# Results for crystals of space group I-42m: band gap and formation energy

Listed below are 15 crystals of space group I-42m with their band gap and formation energy, as obtained from PBE calculations in GPAW 26.7.0. Calculated band gaps from PBE usually fall below the measured ones. Calculations of this kind do not show whether all of these crystals can be made. Some of them exist only on paper.

| crystal | band gap (eV) | formation energy (eV/atom) |
|---|---|---|
| ZrHf3O8 | 4.43 | -3.415 |
| SrCaZr2O6 | 3.79 | -3.273 |
| NaLaZr2O6 | 3.67 | -3.171 |
| NaLaTi2O6 | 2.08 | -3.001 |
| NaLaSn2O6 | 1.75 | -2.071 |
| TaGeSn2O8 | 0.00 | -1.773 |
| SrRu2PbO6 | 0.00 | -1.352 |
| Rb3NbS4 | 2.46 | -1.199 |
| Rb3NbSe4 | 2.04 | -1.064 |
| CaZrAl2Se6 | 0.00 | -0.862 |
| Rb3NbTe4 | 1.51 | -0.730 |
| Ga2FeSe4 | 0.00 | -0.459 |
| CdCu2SnTe4 | 0.00 | -0.227 |
| Au2HgSiTe4 | 0.00 | -0.085 |
| SiSn7 | 0.00 | 0.123 |

The formation energy ranges from -3.415 eV/atom for ZrHf3O8 to 0.123 eV/atom for SiSn7. For most crystals in the table, a larger band gap is accompanied by a lower formation energy. Against this tendency, the formation energy of Rb3NbTe4 (-0.730 eV/atom) is higher than that of TaGeSn2O8 (-1.773 eV/atom), even though the band gap of Rb3NbTe4 (1.51 eV) is larger than that of TaGeSn2O8 (0.00 eV). A steady rise of the formation energy is found along the series Rb3NbS4 -1.199 eV/atom, Rb3NbSe4 -1.064 eV/atom, Rb3NbTe4 -0.730 eV/atom, in which a single element is replaced by the next one down its group. When the table is divided into the 7 crystals that contain oxygen and the rest, mean values of the formation energy of -2.579 eV/atom and -0.563 eV/atom are found. Although the band gap is almost equal for NaLaTi2O6 and Rb3NbSe4, at 2.08 eV and 2.04 eV, the formation energy differs markedly: -3.001 eV/atom for NaLaTi2O6 against -1.064 eV/atom for Rb3NbSe4.